The rows hold 10 crystals of space group P-42_1m. Their density, maximum zone-centre phonon frequency without LO shift and volume per atom are calculated values, obtained with MACE-MPA-0 in MACE 0.3.16. Mean atomic mass comes from the formula alone, not from the calculations.

| crystal | density (g/cm³) | mean atomic mass (u) | max. phonon at Γ, no LO shift (cm⁻¹) | volume per atom (Å³) |
|---|---|---|---|---|
| Sc2Si3N4O3 | 3.38 | 23.2 | 1055 | 11.4 |
| MgAs2O6 | 4.84 | 30.0 | 839 | 10.3 |
| NbVO4 | 4.94 | 34.6 | 780 | 11.7 |
| La2Si3N4O3 | 4.93 | 38.8 | 1013 | 13.1 |
| MgSb2O6 | 5.59 | 40.4 | 765 | 12.0 |
| TaVO4 | 7.10 | 49.3 | 824 | 11.5 |
| HfNbO4 | 7.38 | 55.9 | 648 | 12.6 |
| WO3 | 6.65 | 58.0 | 977 | 14.5 |
| MgBi2O6 | 7.19 | 59.8 | 586 | 13.8 |
| PtIrO4 | 11.17 | 75.2 | 631 | 11.2 |

The highest maximum zone-centre phonon frequency without LO shift belongs to Sc2Si3N4O3 (1055 cm⁻¹), and the lowest maximum zone-centre phonon frequency without LO shift to MgBi2O6 (586 cm⁻¹). Sort the rows by maximum zone-centre phonon frequency without LO shift, and the density mostly falls. TaVO4 and MgSb2O6 go against this. TaVO4 has the higher maximum zone-centre phonon frequency without LO shift (824 cm⁻¹ against 765 cm⁻¹) but the higher density (7.10 g/cm³ against 5.59 g/cm³). Down one group of the periodic table: MgAs2O6 839 cm⁻¹, MgSb2O6 765 cm⁻¹, MgBi2O6 586 cm⁻¹. The maximum zone-centre phonon frequency without LO shift falls at each step.